The table below lists the transverse speed of sound and bulk modulus of 12 crystals of space group Pmm2, calculated with PBEsol in the unnamed plane-wave code.

\begin{tabular}{lrr}
\hline
crystal & transverse speed of sound (km/s) & bulk modulus (GPa) \\
\hline
RuW2MoC4 & 4.5 & 389.4 \\
AlGaPN & 4.1 & 121.5 \\
TaWMo2N4 & 4.0 & 377.2 \\
TiWC2 & 3.7 & 292.5 \\
HfTi2WSi4 & 3.1 & 157.6 \\
TaWSiC & 2.8 & 246.4 \\
AlGaSbAs & 2.7 & 60.2 \\
SiSn & 2.6 & 60.0 \\
Zn3CdO4 & 2.3 & 132.9 \\
In3As2P & 2.3 & 58.8 \\
SnPbTe2 & 1.9 & 43.1 \\
Zn3HgTe3S & 1.9 & 52.5 \\
\hline
\end{tabular}

Compare the bulk modulus and transverse speed of sound columns: a higher bulk modulus tends to go with a higher transverse speed of sound. An exception is TaWSiC: its bulk modulus is higher than that of AlGaPN (246.4 GPa against 121.5 GPa), yet its transverse speed of sound is lower (2.8 km/s against 4.1 km/s). Mean transverse speed of sound: 3.6 km/s for the 5 crystals that contain tungsten, 2.5 km/s for all others.